Crystals that contain palladium: Fermi velocity and density of states near the Fermi level

We calculated the Fermi velocity and density of states near the Fermi level of 15 crystals that contain palladium. The method was PBE, and the program was VASP 6.6.1. Structural relaxation was done separately, using PBEsol.

```
crystal,structure,mean Fermi velocity (×10⁵ m/s),DOS within 0.2 eV of the Fermi level (states/eV per atom)
LaPd2,P6/mmm,4.192,0.603
NiPd,R-3m,2.931,1.548
Ni2Pd,P-3m1,2.602,1.621
FePd,R-3m,3.953,0.831
Ag3Pd,P-6m2,8.730,0.355
PdTeSe,P3m1,6.333,0.430
NiPd,I4_1/amd,2.540,1.539
NiPd,P4/mmm,2.916,1.577
FePd2Pt,F-43m,2.995,0.785
Hf2Pd,I4/mmm,4.819,0.596
Fe2CoPd,P4/mmm,3.317,0.745
NbPd3,I4/mmm,4.576,0.471
ScCu2Pd,P4/mmm,3.034,0.852
PdPt,P4/mmm,3.383,1.803
InAuPdSn,P3m1,7.892,0.507
```

The Fermi velocity of Ag3Pd is the highest in this set, at 8.730 ×10⁵ m/s. At the other end, NiPd (I4_1/amd) has a Fermi velocity of 2.540 ×10⁵ m/s. Crystals with a higher Fermi velocity tend to have a lower density of states near the Fermi level. The trend is not strict.

Compare PdPt with NiPd (I4_1/amd). The Fermi velocity is 3.383 ×10⁵ m/s for PdPt and 2.540 ×10⁵ m/s for NiPd (I4_1/amd). The density of states near the Fermi level, however, is 1.803 states/eV per atom for PdPt and 1.539 states/eV per atom for NiPd (I4_1/amd), so that of PdPt is higher. Fe2CoPd and PdPt are almost equal in Fermi velocity. They are far apart in density of states near the Fermi level: 0.745 states/eV per atom against 1.803 states/eV per atom. Their values of Fermi velocity are 3.317 ×10⁵ m/s and 3.383 ×10⁵ m/s. The mean Fermi velocity is 2.747 ×10⁵ m/s for the 4 crystals that contain nickel. It is 4.839 ×10⁵ m/s for all other crystals listed.